A table of volume per atom and band gap for crystals that contain arsenic

Using HSE06 as implemented in the unnamed plane-wave code, we computed the volume per atom and band gap of 15 crystals that contain arsenic, and the table shows them side by side. The mean atomic mass is not a calculated result. It follows directly from the chemical formula.

| crystal | volume per atom (Å³) | band gap (eV) | mean atomic mass (u) |
|---|---|---|---|
| GeSnAs2 (I-42d) | 25.2 | 0.00 | 85.30 |
| NbMoAs4 (P2/m) | 17.2 | 0.00 | 81.42 |
| Ga2In2Sb3As (Pmm2) | 30.3 | 0.20 | 101.16 |
| Al5Ga2InSb4As4 (P1) | 27.3 | 0.63 | 73.49 |
| AlIn5As3P3 (P3m1) | 26.1 | 1.09 | 76.56 |
| Zn3In3AsP2Te3 (Cm) | 27.8 | 1.15 | 88.36 |
| Ga2In2AsP3 (Pmm2) | 23.6 | 1.37 | 67.12 |
| Zn3Al3Sb2AsSe3 (Cm) | 25.2 | 1.41 | 69.37 |
| Al4CoAs4Se (R3m) | 22.9 | 1.51 | 54.55 |
| AlGa3Cd4As4S4 (R3m) | 24.0 | 1.54 | 69.61 |
| BaMg2As2 (P-3m1) | 27.0 | 1.68 | 67.16 |
| B2AsP (Cm) | 12.5 | 1.72 | 31.88 |
| MgAl4As4Se (R3m) | 23.6 | 2.03 | 51.09 |
| Co2As2O7 (C2/m) | 12.0 | 3.63 | 34.52 |
| LuScAs2O8 (I-4m2) | 12.1 | 6.02 | 41.48 |

The largest volume per atom in the table belongs to Ga2In2Sb3As, at 30.3 Å³, and the smallest volume per atom to Co2As2O7, at 12.0 Å³. Sorting the table by mean atomic mass reveals a broad trend: crystals with a higher mean atomic mass mostly have a larger volume per atom too. The rule does not hold for every pair. NbMoAs4 has a higher mean atomic mass than BaMg2As2 (81.42 u against 67.16 u), yet a smaller volume per atom (17.2 Å³ against 27.0 Å³).